Point defects in crystals that contain aluminium, calculated outward shift of the neighbours and density of states near the Fermi level

Listed: 11 point defects in crystals that contain aluminium, with their outward shift of the neighbours and density of states near the Fermi level from PBE calculations in Quantum ESPRESSO.

```
crystal    crystal structure                                                                                    defect  mean outward shift of neighbours (Å)  DOS within 0.4 eV of the Fermi level (states/eV per atom)
LiAl2Ir              Heusler                                                              Ir vacancy, cell of 31 atoms                                 0.076                                                       0.35
AlRu               CsCl type                                                              Ru vacancy, cell of 31 atoms                                 0.006                                                       0.74
Ti2NbAl5                Pmm2  Nb-on-Al antisite (site 2 of 5), −3% biaxial strain in the (100) plane, cell of 32 atoms                                -0.003                                                       0.59
SrAl4                 I4/mmm                                                              Sr vacancy, cell of 24 atoms                                -0.017                                                       0.29
Nb6AlSb                 Pm-3                                                       Nb-on-Sb antisite, cell of 32 atoms                                -0.023                                                       1.05
Al3Co                 P4/mmm                                                              Co vacancy, cell of 31 atoms                                -0.033                                                       0.50
TiAlNi2              Heusler                                                              Ni vacancy, cell of 31 atoms                                -0.046                                                       0.80
ZrAl3                 I4/mmm                                                              Zr vacancy, cell of 35 atoms                                -0.053                                                       0.38
AlAgRhRu               F-43m                                                              Ru vacancy, cell of 31 atoms                                -0.108                                                       1.04
Al2Ga4PN5               P3m1                                                Ga vacancy (site 3 of 4), cell of 35 atoms                                -0.286                                                       0.07
BaAlCdSi2               P3m1                                                              Cd vacancy, cell of 29 atoms                                -1.069                                                       0.35
```

The density of states near the Fermi level does not follow the outward shift of the neighbours in any clear way.